For 15 crystals that contain hafnium, we worked out the minimum direct gaps. The method was LDA, and the program was FLEUR MaX-R8.1. The table shows the values. The structures used here come from an earlier relaxation with PBE. The mean atomic mass follows from the formula alone. It is not a result of the calculations.

| crystal | structure | mean atomic mass (u) | minimum direct gap (eV) |
|---|---|---|---|
| HfTiPb2O6 | R3m | 74 | 2.71 |
| Y2Hf2InN5 | R-3m | 72 | 1.04 |
| SrHfO3 | cubic perovskite | 63 | 3.81 |
| Hf5SiN8 | R-3m | 74 | 1.13 |
| HfSiC2 | P3m1 | 58 | 0.89 |
| HfTiO4 | Pmmn | 48 | 2.20 |
| HfO2 | Pca2_1 | 70 | 4.40 |
| ZrHfO4 | P-4m2 | 56 | 4.22 |
| HfPbO3 | cubic perovskite | 87 | 2.35 |
| HfO2 | rutile | 70 | 3.68 |
| BaHf2PbO6 | P4/mmm | 80 | 3.38 |
| Sc2Hf2InN5 | R-3m | 63 | 0.93 |
| Sr2ZrHfO6 | Amm2 | 54 | 3.70 |
| HfTi3O8 | C2/m | 38 | 1.84 |
| HfTiO4 | I-4m2 | 48 | 2.40 |

The largest minimum direct gap belongs to HfO2 (Pca2_1), with 4.40 eV. The smallest minimum direct gap belongs to HfSiC2, with 0.89 eV. The mean atomic mass does not tell us much about the minimum direct gap in this table. There is no clear pattern. The mean minimum direct gap is 3.15 eV for the 11 crystals that contain oxygen. It is 1.00 eV for the other crystals.